**Computed effective electron mass, minimum direct gap and volume per atom of selected crystals that contain zinc**

For 8 crystals that contain zinc, the effective electron mass, minimum direct gap and volume per atom given here were calculated with PBE, using the unnamed plane-wave code. The volumes obtained with PBE typically exceed measured ones by a small amount. The densities are correspondingly slightly too low.

| crystal | structure | electron mass (mₑ) | minimum direct gap (eV) | volume per atom (Å³) |
|---|---|---|---|---|
| MgZn3Cd2O6 | C2 | 0.126 | 0.6 | 13.662 |
| ZnCd2Se3 | Imm2 | 0.063 | 0.6 | 27.519 |
| Zn2Cd2SeS3 | P3m1 | 0.116 | 0.6 | 23.851 |
| ZnCdGeO4 | Pmma | 0.163 | 0.7 | 12.168 |
| ZrZnSeC | P3m1 | 0.994 | 0.8 | 19.969 |
| Mg2ZnGeO4 | R3m | 0.285 | 2.1 | 10.722 |
| ZnSiO3 | Pmn2_1 | 0.420 | 2.6 | 14.190 |
| ScZn2Al3O8 | Cm | 0.366 | 2.8 | 10.545 |

The effective electron mass and the minimum direct gap tend to increase together: where the effective electron mass is larger, the minimum direct gap is mostly larger too. ZrZnSeC and ScZn2Al3O8 illustrate that the relation is not strict: ZrZnSeC has the larger effective electron mass of the two (0.994 mₑ against 0.366 mₑ), yet the smaller minimum direct gap (0.8 eV against 2.8 eV). Of the crystals listed, 4 contain cadmium. Their effective electron mass averages 0.117 mₑ, while the remaining crystals average 0.516 mₑ.